# Results for crystals of space group P-6m2: calculated mean nearest-neighbour distance and density

Listed below are the mean nearest-neighbour distance and density of 9 crystals of space group P-6m2, as obtained from calculations at the LDA level with GPAW. The column for mean atomic mass is derived from the chemical formulae rather than from the calculations.

```
crystal,mean nearest-neighbour distance (Å),density (g/cm³),mean atomic mass (u)
NbSbS4,2.5361,4.883,57.15
SiSn,2.4619,4.660,73.40
VRuGe,2.5012,9.240,74.88
Ti6InPb,2.8483,7.423,76.15
NbRuGe,2.5662,10.001,88.87
GeSn,2.5356,5.752,95.67
WMoTe2S2,2.5440,8.262,99.85
Ru9Re,2.6136,13.857,109.58
TaRuGe,2.5660,13.315,118.22
```

Crystals with a higher mean atomic mass tend to have a higher density as well, although the trend is not without exceptions. One departure from the trend concerns GeSn and VRuGe. With 95.67 u against 74.88 u, GeSn has the higher mean atomic mass, but its density (5.752 g/cm³) is lower than that of VRuGe (9.240 g/cm³). Although the atoms of GeSn are heavier, it is the less dense of the two. This follows from the volume per atom, which is 27.62 Å³ for GeSn against 13.46 Å³ for VRuGe. The tendency is also not borne out by WMoTe2S2 and NbRuGe. In this case the crystal with the higher mean atomic mass, WMoTe2S2 at 99.85 u versus 88.87 u, has the lower density, 8.262 g/cm³ against 10.001 g/cm³. Of the two, WMoTe2S2 is less dense even though its atoms are heavier. The reason is the volume per atom, 20.07 Å³ for WMoTe2S2 and 14.76 Å³ for NbRuGe. The mean density is 11.603 g/cm³ for the 4 entries that contain ruthenium and 6.196 g/cm³ for all other entries. A steady rise in density is seen when one element is exchanged for the one below it in its group: VRuGe 9.240 g/cm³, NbRuGe 10.001 g/cm³, TaRuGe 13.315 g/cm³.